The data set contains 7 point defects in crystals that contain tellurium. For each, the defect formation energy and gap between filled and empty levels were calculated with PBE, using Quantum ESPRESSO.

```
crystal	crystal structure	defect	defect formation energy (eV)	gap between filled and empty levels (eV)
KLaTe2	R-3m	K interstitial, cell of 29 atoms	1.04	0.000
TeO2	P4_12_12	H interstitial, cell of 25 atoms	1.01	0.000
GeSb2Te4	–	Sb vacancy (site 1 of 2), sheet, cell of 27 atoms	0.99	0.000
Cd4Te2SeS	R3m	Se vacancy, cell of 31 atoms	2.57	0.381
ZnCd2TeSeS	Pmm2	Zn-on-Cd antisite (site 1 of 4), cell of 24 atoms	-0.11	0.418
TeSe2	P4_32_12	Te-on-Se antisite, cell of 24 atoms	-0.19	0.449
SrCaTeS	R3m	S-on-Te antisite, cell of 28 atoms	-0.78	1.733
```

In general, a higher defect formation energy is accompanied by a smaller gap between filled and empty levels, with some exceptions. One case that departs from this is the Se vacancy in Cd4Te2SeS, whose defect formation energy of 2.57 eV exceeds the 1.01 eV of the H interstitial in TeO2, while its gap between filled and empty levels of 0.381 eV is larger than the 0.000 eV of the H interstitial in TeO2. Of the crystals listed, the Se vacancy in Cd4Te2SeS has the highest defect formation energy (2.57 eV) and the S-on-Te antisite in SrCaTeS the lowest (-0.78 eV). The defects are neutral, and their energies are for atoms exchanged with the pure elements.